Crystals that contain cobalt compared by transverse speed of sound, shear modulus and formation energy

The table lists the transverse speed of sound, shear modulus and formation energy of 10 crystals that contain cobalt. All values were calculated with PBEsol in VASP.

| crystal | structure | transverse speed of sound (km/s) | shear modulus (GPa) | formation energy (eV/atom) |
|---|---|---|---|---|
| Co2C | Pnnm | 3.796 | 117.8 | 0.0132 |
| Co3Pd | Cu3Au type | 3.267 | 108.4 | 0.0768 |
| Co3PtSi4 | R3 | 3.172 | 88.2 | -0.6230 |
| TaAlCoRu | P4mm | 2.918 | 95.4 | -0.4971 |
| VCoSn | half-Heusler | 2.740 | 60.5 | -0.1949 |
| CoNiPt2 | I4/mmm | 2.676 | 117.2 | -0.0863 |
| Cd3CoO4 | Pm-3m | 2.370 | 43.8 | -0.8166 |
| In2Co | I4/mcm | 2.318 | 47.0 | -0.0209 |
| Ta2CoNi | Pmmm | 2.000 | 57.9 | -0.1512 |
| ThCo2 | cubic Laves | 1.797 | 41.6 | -0.2425 |

Shear modulus and transverse speed of sound mostly rise together. A higher shear modulus usually comes with a higher transverse speed of sound. An exception is CoNiPt2. Its shear modulus of 117.2 GPa is higher than the 88.2 GPa of Co3PtSi4. Its transverse speed of sound of 2.676 km/s is lower than the 3.172 km/s of Co3PtSi4. The transverse speed of sound is highest for Co2C, at 3.796 km/s, and lowest for ThCo2, at 1.797 km/s. Co2C and CoNiPt2 have nearly the same shear modulus, 117.8 GPa and 117.2 GPa. Their transverse speeds of sound differ clearly: 3.796 km/s and 2.676 km/s.